Calculated shear modulus and lattice parameter c for crystals of space group I-42d that contain selenium

Each row is one of 12 crystals of space group I-42d that contain selenium. The columns give the shear modulus and lattice parameter c. These are calculated values (PBEsol, VASP 6.6.1).

```
crystal  shear modulus (GPa)    c (Å)
NaGaSe2                 8.82   9.4212
AlCuSe2                29.48  11.0362
LiGaSe2                16.99  10.7814
InCuSe2                22.49  11.6084
B2SeC                 183.31   8.4110
InAgSe2                14.30  11.8857
MgCdSe2                15.02  12.0584
TlAgSe2                12.83  12.2392
GaCuSe2                30.73  11.0807
TlCuSe2                18.92  11.7848
NaAlSe2                 9.30   9.3476
Hg2TeSe                14.18  12.6440
```

Hg2TeSe has the largest lattice parameter c in the table, with 12.6440 Å. B2SeC has the smallest lattice parameter c, with 8.4110 Å. In this table, lattice parameter c and shear modulus show no clear relation. In the series AlCuSe2 11.0362 Å, GaCuSe2 11.0807 Å, InCuSe2 11.6084 Å, TlCuSe2 11.7848 Å, one element is replaced by the next one down its group. Each time, the lattice parameter c increases.